# Crystals of space group I4/mmm: lattice parameter a and density

The data cover 9 crystals of space group I4/mmm. Their lattice parameter a and density were computed in GPAW at the PW91 level. The mean atomic mass is not a result of the calculations. It follows from the formula.

| crystal | a (Å) | density (g/cm³) | mean atomic mass (u) |
|---|---|---|---|
| Li3Ag | 4.170 | 3.168 | 32 |
| TiAl3 | 3.849 | 3.349 | 32 |
| K2PdF4 | 4.377 | 3.468 | 37 |
| YNi2B2C | 3.537 | 6.108 | 40 |
| In | 3.965 | 6.999 | 115 |
| VNi3 | 3.530 | 8.384 | 57 |
| NbNi3 | 3.635 | 9.028 | 67 |
| Bi2SeO2 | 3.919 | 9.232 | 106 |
| Bi2TeO2 | 4.012 | 9.250 | 116 |

K2PdF4 has the largest lattice parameter a, with 4.377 Å. VNi3 has the smallest, with 3.530 Å. The lattice parameter a and the density show no clear relation in this table. The 3 crystals that contain nickel have a mean lattice parameter a of 3.567 Å. The other crystals have a mean of 4.049 Å.